### Films that contain nitrogen compared by work function and density of states near the Fermi level

The 10 films that contain nitrogen in the table below are compared by their work function and density of states near the Fermi level. Every entry is a calculated value, obtained with AM05 as implemented in SIESTA 5.4.2. Relaxation of the crystal structures preceded these calculations and was carried out with PBE.

| crystal | crystal structure | film | work function (eV) | DOS within 0.2 eV of the Fermi level (states/eV per atom) |
|---|---|---|---|---|
| HfN(001) | rock salt | 11.3 Å | 2.081 | 0.293 |
| Zr4CN3(11-20) | R-3m | 8.2 Å | 2.377 | 0.384 |
| Ti2CN(10-10) | P-3m1 | 10.4 Å | 2.397 | 0.558 |
| Zr2CN(110) | P4/mmm | 4.7 Å | 2.472 | 0.297 |
| TiN(001) | rock salt | 8.5 Å | 2.684 | 0.553 |
| TaN(10-10) | P-62m | 15.1 Å | 3.380 | 0.350 |
| NbVCN(11-20) | P3m1 | 8.7 Å | 3.396 | 0.695 |
| NbMoN2(11-20) | P-6m2 | 4.4 Å | 3.721 | 0.719 |
| Nb4CS2N(11-20) | P-3m1 | 8.3 Å | 3.778 | 0.554 |
| MoN(11-20) | P6_3/mmc | 7.2 Å | 3.934 | 0.601 |

The spread in density of states near the Fermi level is bounded by HfN(001), at 0.293 states/eV per atom, and NbMoN2(11-20), at 0.719 states/eV per atom. As a rule, though not without exceptions, the work function rises with the density of states near the Fermi level.

One departure from the rule concerns Ti2CN(10-10) and TaN(10-10). Although Ti2CN(10-10) has the higher density of states near the Fermi level (0.558 states/eV per atom, compared with 0.350 states/eV per atom), its work function of 2.397 eV is smaller than the 3.380 eV of TaN(10-10). Those 3 crystals that contain niobium average 0.656 states/eV per atom in density of states near the Fermi level, while the remaining ones average 0.434 states/eV per atom. A close match in density of states near the Fermi level does not guarantee a close match in work function. Ti2CN(10-10) and Nb4CS2N(11-20) lie at 0.558 states/eV per atom and 0.554 states/eV per atom in the one, yet at 2.397 eV and 3.778 eV in the other.